# Crystals of space group Pm-3m: maximum atomic spin moments

Let us work through a set of 10 crystals of space group Pm-3m. Their maximum atomic spin moments were calculated with FLEUR at the PBEsol level and are listed below. A relaxation with PBE provided the crystal structures for these calculations. Unlike the other columns, the mean atomic mass was not calculated with the method above but worked out from the formula.

```
crystal      mean atomic mass (u)  max. spin moment of an atom (μB)
GaFe3N                       50.3                               1.7
Mn3SnC                       59.1                               1.1
MnInNi2                      71.8                               3.4
SrCo3O4                      41.1                               2.6
ZnCo3C                       50.8                               0.4
Mg3MnNi8Sn4                  67.0                               3.5
AlFe3C                       41.3                               1.1
GdB6                         31.7                               6.7
MgCo3C                       42.6                               0.4
Cu3RhN                       61.5                               0.0
```

The maximum atomic spin moment and the mean atomic mass do not seem to follow each other here in any clear way. Splitting the table helps here. The 4 crystals that contain carbon average 0.8 μB in maximum atomic spin moment, while the rest average 3.0 μB. Of all the crystals listed, GdB6 has the largest maximum atomic spin moment, 6.7 μB, while Cu3RhN has the smallest, 0.0 μB.